We calculate the mean nearest-neighbour distance, density and band gap of 18 crystals of space group Imm2 with LDA, using CP2K 2026.2, and collect the results in the table below. We take the mean atomic mass directly from the formula, not from the calculations.

| crystal | mean atomic mass (u) | mean nearest-neighbour distance (Å) | density (g/cm³) | band gap (eV) |
|---|---|---|---|---|
| Sn2Pb3Te3S2 | 130.59 | 2.9606 | 7.617 | 0.000 |
| GeBi2Te2Se2 | 129.10 | 2.7354 | 7.153 | 0.000 |
| Hg5Te2Se2S | 144.82 | 2.6491 | 8.111 | 0.000 |
| MgHg2Te2S | 118.79 | 2.6487 | 6.580 | 0.000 |
| ZnCdHgSe3 | 102.55 | 2.5280 | 6.623 | 0.000 |
| Zn2CdSe3 | 80.01 | 2.4495 | 5.639 | 0.815 |
| Al5SbAs2P2 | 46.85 | 2.4257 | 3.465 | 0.962 |
| Al2In3P5 | 55.33 | 2.4110 | 4.034 | 1.210 |
| Al3SbP2 | 44.11 | 2.3940 | 3.260 | 0.658 |
| Ga4InP5 | 54.86 | 2.3547 | 4.408 | 1.322 |
| Cs3KAg4O4 | 77.78 | 2.2875 | 5.344 | 1.491 |
| Cu2GeS3 | 49.32 | 2.2179 | 4.688 | 0.000 |
| Si7Ge4C3 | 37.37 | 2.1159 | 4.044 | 0.000 |
| Si7Ge3C4 | 33.04 | 1.9901 | 4.075 | 0.000 |
| AlGaInN3 | 42.26 | 1.9516 | 5.809 | 1.302 |
| Zr2SiGeO8 | 34.26 | 1.8404 | 5.464 | 2.342 |
| GaInBN3 | 39.56 | 1.8257 | 6.384 | 1.196 |
| GaB7PN7 | 17.15 | 1.5131 | 2.791 | 0.000 |

Hg5Te2Se2S has the highest density in the table (8.111 g/cm³), and GaB7PN7 has the lowest density (2.791 g/cm³). Crystals with a higher density mostly have a higher mean atomic mass as well. A case that does not fit is the comparison of Zr2SiGeO8 (density 5.464 g/cm³, mean atomic mass 34.26 u) with Al2In3P5 (density 4.034 g/cm³, mean atomic mass 55.33 u), where the higher density is accompanied by a lower mean atomic mass. Density is mean atomic mass over volume per atom. The atoms of Al2In3P5 are heavier than those of Zr2SiGeO8, but they also take up more room, 22.778 Å³ against 10.412 Å³. This larger volume makes Al2In3P5 the less dense crystal.